Worked example: maximum gap near the Fermi level and maximum atomic spin moment of point defects in crystals that contain oxygen

The table below lists the maximum gap near the Fermi level and maximum atomic spin moment of 9 point defects in crystals that contain oxygen, all calculated with r2SCAN in the unnamed code. The crystal structures used here had been relaxed beforehand with PBE.

| crystal | crystal structure | defect | max. gap near the Fermi level (eV) | max. spin moment of an atom (μB) |
|---|---|---|---|---|
| BaBe3O4 | P-62c | Be vacancy (3-fold site), cell of 63 atoms | 4.022 | 0.426 |
| ZrHfTi2O8 | I-4 | Ti vacancy (site 1 of 2), cell of 23 atoms | 2.269 | 0.711 |
| MnO2 | P4_2nm | H-doped, cell of 36 atoms | 0.297 | 2.895 |
| SiO2 | I-42d | middle pair of N dopants, cell of 24 atoms | 3.582 | 0.552 |
| LaYAl2O6 | R32 | Sn-doped, cell of 40 atoms | 3.309 | 0.139 |
| YTaO4 | P2/c | N-doped, cell of 24 atoms | 2.533 | 0.528 |
| FeBiSO2 | P4mm | Fe-on-Bi antisite, cell of 30 atoms | 1.008 | 3.771 |
| La2O3 | P-3m1 | 16.7% P | 0.843 | 0.665 |
| Si2GeO6 | C2 | Si vacancy, cell of 35 atoms | 2.822 | 0.861 |

If we order the crystals by maximum atomic spin moment, the maximum gap near the Fermi level mostly falls along the list. A case that runs against it is the Si vacancy in Si2GeO6, whose maximum atomic spin moment of 0.861 μB exceeds the 0.665 μB of La2O3 with 16.7% P, while its maximum gap near the Fermi level of 2.822 eV is larger than the value for La2O3 with 16.7% P, 0.843 eV. In this set, no crystal has a maximum gap near the Fermi level above that of the Be vacancy in BaBe3O4 (4.022 eV), and none has one below that of H-doped MnO2 (0.297 eV).